### Minimum optical phonon frequency and density for crystals that contain indium

Here is what I got for 6 crystals that contain indium. The table lists their minimum optical phonon frequency and density, all calculated with PBE in SIESTA.

\begin{tabular}{lrr}
\hline
crystal & min. optical phonon at Γ (cm⁻¹) & density (g/cm³) \\
\hline
LiInO2 (I4\_1/amd) & 136.2 & 5.519 \\
YInO3 (R32) & 127.8 & 5.861 \\
AlIn2N3 (Imm2) & 104.0 & 5.808 \\
GaInN2 (R3m) & 96.0 & 6.232 \\
ZnIn2O4 (spinel) & 77.2 & 6.343 \\
In4CuAg (I422) & 60.8 & 7.921 \\
\hline
\end{tabular}

The density ranges from 5.519 g/cm³ for LiInO2 up to 7.921 g/cm³ for In4CuAg. I see a tendency for a higher density to come with a lower minimum optical phonon frequency, with a few entries that don't follow it. It doesn't hold for every pair. For YInO3 I get a density of 5.861 g/cm³ and a minimum optical phonon frequency of 127.8 cm⁻¹, for AlIn2N3 a density of 5.808 g/cm³ and a minimum optical phonon frequency of 104.0 cm⁻¹, so YInO3 has the higher density but its minimum optical phonon frequency is higher. The 3 crystals that contain oxygen have a mean density of 5.908 g/cm³, the others one of 6.654 g/cm³.